### Volume per atom, band gap and formation energy for a set of crystals of space group R3

Listed below are the volume per atom, band gap and formation energy of 10 crystals of space group R3. All values were obtained from LAK calculations in VASP 6.6.1.

```
crystal      volume per atom (Å³)  band gap (eV)  formation energy (eV/atom)
TaWMoAs3                   16.945           0.00                      -0.151
TaWMoP3                    15.160           0.00                      -0.614
Ru4SiPb3                   18.637           0.00                       0.326
Ru4SiGe3                   14.499           0.26                      -0.356
Li2WSnO6                   10.538           3.29                      -2.297
BaSrScNbO6                 14.082           3.37                      -3.417
ScAlGaInO6                 10.684           3.96                      -2.795
RbKSn8P6O24                17.653           3.98                      -2.194
Mg2HfTiO6                  10.945           4.29                      -3.419
ScAl2InO6                  10.180           4.29                      -3.078
```

For the 6 crystals that contain oxygen, the mean band gap is 3.86 eV. For the remaining crystals it is 0.07 eV. Crystals with a higher formation energy tend to have a smaller band gap, although not without exception. One deviation concerns RbKSn8P6O24 and BaSrScNbO6: with -2.194 eV/atom against -3.417 eV/atom, RbKSn8P6O24 has the higher formation energy, yet its band gap, 3.98 eV, is larger than the 3.37 eV of BaSrScNbO6.